### Calculated net spin moments per atom for crystals of four elements

Entries: 8 crystals of four elements. Columns: net spin moments per atom, as calculated with PBE in VASP 6.6.1. Before these runs, all structures were relaxed using PBE+D3(BJ). The atomic mass column is taken from the formula and was not calculated.

```json
[
  {"crystal": "VMo3Se4S4 (P3m1)", "net moment per atom (μB)": 0.07, "mean atomic mass (u)": 65},
  {"crystal": "VMoSeS3 (P3m1)", "net moment per atom (μB)": 0.13, "mean atomic mass (u)": 54},
  {"crystal": "TaReSe2S2 (P-6m2)", "net moment per atom (μB)": 0.06, "mean atomic mass (u)": 98},
  {"crystal": "V2WMoO10 (P-4)", "net moment per atom (μB)": 0.14, "mean atomic mass (u)": 39},
  {"crystal": "VSnSeS3 (P3m1)", "net moment per atom (μB)": 0.05, "mean atomic mass (u)": 57},
  {"crystal": "VWSeS3 (P3m1)", "net moment per atom (μB)": 0.13, "mean atomic mass (u)": 68},
  {"crystal": "V2WMoS8 (P3m1)", "net moment per atom (μB)": 0.13, "mean atomic mass (u)": 53},
  {"crystal": "TaReSe2S2 (P3m1)", "net moment per atom (μB)": 0.03, "mean atomic mass (u)": 98}
]
```

The net spin moment per atom is largest for V2WMoO10 and smallest for TaReSe2S2 (P3m1), at 0.14 μB and 0.03 μB. As a rule, though not without exceptions, a crystal with a higher mean atomic mass has a smaller net spin moment per atom.

VWSeS3 and VSnSeS3 run against this: VWSeS3 has the higher mean atomic mass (68 u against 57 u), yet its net spin moment per atom is larger, 0.13 μB against 0.05 μB. Mean net spin moment per atom: 0.13 μB for the 3 crystals that contain tungsten, 0.07 μB for the rest.